**Films with (010) faces that contain arsenic compared by mean nearest-neighbour distance, electron affinity and band gap**

Here are 11 films with (010) faces that contain arsenic with their mean nearest-neighbour distance, electron affinity and band gap. The values come from r2SCAN calculations run in VASP 6.6.1.

```
crystal,crystal structure,film,mean nearest-neighbour distance (Å),electron affinity (eV),band gap (eV)
Al2AsN(010),Cm,5.4 Å,1.97,3.430,1.5
Ga2In2SbAs3(010),Cm,4.2 Å,2.49,3.581,1.8
GaAlAs2(010),Cm,4.0 Å,2.39,3.655,2.2
AlIn2AsP2(010),Cm,8.2 Å,2.42,3.809,1.7
Al2In3As3P2(010),Cm,8.3 Å,2.43,3.885,1.6
Al3GaIn2As3P3(010),Cm,18.2 Å,2.41,4.035,1.5
TaNbAsP(010),Pc,9.6 Å,2.50,4.131,0.0
In3Sb2As(010),Imm2,13.5 Å,2.71,4.223,0.6
GaIn2Sb2As(010),Imm2,13.3 Å,2.63,4.386,0.3
TaAsO(010),P2_1/c,5.6 Å,2.11,4.563,0.3
Ga4Sb3As(010),Cm,6.4 Å,2.55,4.626,0.3
```

There is a general tendency for the electron affinity to be smaller where the band gap is larger, with some exceptions. AlIn2AsP2(010) doesn't fit that tendency. Its band gap is larger than that of Al2AsN(010) (1.7 eV against 1.5 eV), yet its electron affinity is larger (3.809 eV against 3.430 eV). Ga4Sb3As(010) has the largest electron affinity in the table (4.626 eV), and Al2AsN(010) has the smallest electron affinity (3.430 eV). The 5 crystals that contain aluminium have a mean electron affinity of 3.763 eV. The rest come to 4.252 eV.